The following table gathers 6 crystals of space group P6_3/mmc, together with their lattice parameter a, Debye temperature and elastic constant C11 as calculated at the PBE level in Quantum ESPRESSO.

```
crystal  a (Å)  elastic Debye temperature (K)  C11 (GPa)
SrGa2P2  3.943                          375.6        119
Hf2SN2   3.604                          381.3        290
CaGa2P2  3.870                          418.9        132
ScInO3   3.458                          476.1        248
GaInO3   3.363                          489.5        258
LiAlC    3.388                          685.9        262
```

Of all the crystals here, LiAlC has the highest Debye temperature (685.9 K), while SrGa2P2 has the lowest (375.6 K). There is a general tendency in the table for the lattice parameter a to decrease as the Debye temperature increases. Not every pair follows the trend. Compare CaGa2P2 and Hf2SN2: the Debye temperature is 418.9 K for CaGa2P2 and 381.3 K for Hf2SN2, while the lattice parameter a is 3.870 Å and 3.604 Å, so here the lattice parameter a is larger for the crystal whose Debye temperature is higher.